Calculations with SCAN, carried out in VASP, provided the band gaps of the 6 crystals of space group P6_3/m given in the table. The structures used here were obtained from a previous relaxation with r2SCAN. The mean atomic mass depends only on the chemical formula and is therefore not a result of the calculations.

```
crystal  mean atomic mass (u)  band gap (eV)
Sn3As4                  93.69            0.0
Sn3Sb4                 120.45            0.0
Sn3P4                   68.58            0.0
Sn3N4                   58.88            0.4
SiSb2O7                 38.36            2.5
SiAs2O7                 28.99            3.9
```

In general, a larger band gap is accompanied by a lower mean atomic mass.